For 8 crystals of two elements, the elastic constant C44 and density of states near the Fermi level were calculated with r2SCAN, using VASP 6.6.1. The results are given in the following table.

| crystal | structure | C44 (GPa) | DOS within 0.2 eV of the Fermi level (states/eV per atom) |
|---|---|---|---|
| YB6 | Pm-3m | 41.37 | 0.1 |
| VN | WC type | 282.84 | 0.1 |
| Ir2P | antifluorite | 52.10 | 0.3 |
| InCu3 | Cu3Au type | 71.21 | 0.3 |
| AuSn | NiAs type | 25.46 | 0.3 |
| ScGa | CsCl type | 73.37 | 0.4 |
| PtPb | NiAs type | 37.20 | 0.5 |
| Pd3Ir | Cu3Au type | 119.80 | 1.3 |

In this table the elastic constant C44 and the density of states near the Fermi level show no clear relation. The highest elastic constant C44 in the table is that of VN, at 282.84 GPa, and the lowest is that of AuSn, at 25.46 GPa.